# A survey of formation energy and lattice parameter a in crystals of space group Pm-3m that contain ruthenium

For 6 crystals of space group Pm-3m that contain ruthenium we collect here the formation energy and lattice parameter a, obtained from calculations with PBEsol in VASP.

```
crystal    formation energy (eV/atom)   a (Å)
Al8Pt7Ru                        -0.92  6.0925
Al8Pt5Ru3                       -0.90  6.0319
Al8Pt3Ru5                       -0.88  5.9813
Co3RuSi8                        -0.51  5.3938
CoRu3Si8                        -0.38  5.5495
NiRu3Si8                        -0.38  5.5628
```

As a rule, crystals with a higher formation energy tend to have a smaller lattice parameter a, though the tendency is not strict. Compare NiRu3Si8 with Co3RuSi8. Although NiRu3Si8 has the higher formation energy (-0.38 eV/atom versus -0.51 eV/atom), its lattice parameter a of 5.5628 Å is larger than that of Co3RuSi8, which is 5.3938 Å. If we separate out the 3 crystals that contain silicon, their mean formation energy comes to -0.42 eV/atom, while the rest average -0.90 eV/atom.